Calculated band gap and density of crystals that contain magnesium

Below are PBE+D3(BJ) values of band gap and density for 7 crystals that contain magnesium, all calculated with VASP.

| crystal | structure | band gap (eV) | density (g/cm³) |
|---|---|---|---|
| Mg2NbTe2 | P6_3/mmc | 0.00 | 5.58 |
| BaMg2Bi2 | P-3m1 | 0.57 | 6.01 |
| MgSn2O3 | Cmm2 | 0.70 | 4.98 |
| MgI2O6 | P3 | 3.29 | 4.88 |
| CaMgCd2Cl8 | P2_1/m | 3.81 | 3.19 |
| Ca2MgCdF8 | Pmm2 | 4.83 | 4.01 |
| MgCl2 | Ibam | 5.02 | 2.05 |

Of all entries, BaMg2Bi2 has the highest density, at 6.01 g/cm³, and MgCl2 the lowest density, at 2.05 g/cm³. Crystals with a larger band gap tend to have a lower density. The trend does not hold for BaMg2Bi2 and Mg2NbTe2, among others: BaMg2Bi2 has the larger band gap of the two (0.57 eV against 0.00 eV) but a higher density (6.01 g/cm³ against 5.58 g/cm³).